## Table of density and mean nearest-neighbour distance for crystals that contain antimony

The table lists the density and mean nearest-neighbour distance of 18 crystals that contain antimony, calculated with RPBE in SIESTA 5.4.2. The mean atomic mass requires no calculation beyond the formula.

```
crystal,structure,mean atomic mass (u),density (g/cm³),mean nearest-neighbour distance (Å)
InNi2Sb,Pmn2_1,88,8.4,2.6179
Zr6BiSb,P-6m2,110,7.8,3.1607
SnSb7,R-3,121,6.3,3.0295
Li2PbSbN,P4/mmm,71,6.1,2.4540
In3Sb2As,P3m1,110,5.1,2.8170
GaIn2Sb2As,Imm2,103,5.1,2.7056
In3Sb2P,I-4m2,103,5.0,2.7901
SrSb2O6,P-31m,47,5.0,2.1230
AlGa5Sb5N,Cm,83,5.0,2.4860
GeBiSbS4,I-4m2,76,4.9,2.8073
AlGa3Sb4,R3m,90,4.8,2.7293
Ga3Sb2P,I-4m2,81,4.8,2.6059
InAlSb2,R3m,96,4.6,2.7684
Ga3SbP2,Imm2,65,4.4,2.4682
Al2GaSb3,P3m1,81,4.3,2.7245
AlSb,wurtzite,74,4.0,2.7155
ScGeSbS4,I-4m2,53,3.7,2.6551
AlSbP2,P-4m2,53,3.3,2.5004
```

Highest value of mean nearest-neighbour distance: Zr6BiSb, 3.1607 Å. Lowest value: SrSb2O6, 2.1230 Å. Crystals with a larger mean nearest-neighbour distance mostly have a higher mean atomic mass as well. An exception: GeBiSbS4, with a larger mean nearest-neighbour distance than GaIn2Sb2As (2.8073 Å against 2.7056 Å), has a mean atomic mass of 76 u, which is lower than the 103 u of GaIn2Sb2As. The same deviation also occurs for AlSb and AlGa5Sb5N. With 2.7155 Å, AlSb has the larger mean nearest-neighbour distance of the two (AlGa5Sb5N: 2.4860 Å), yet its mean atomic mass of 74 u is lower than the 83 u of AlGa5Sb5N. In3Sb2As and GeBiSbS4 have nearly the same mean nearest-neighbour distance (2.8170 Å and 2.8073 Å) but clearly different values of mean atomic mass (110 u and 76 u).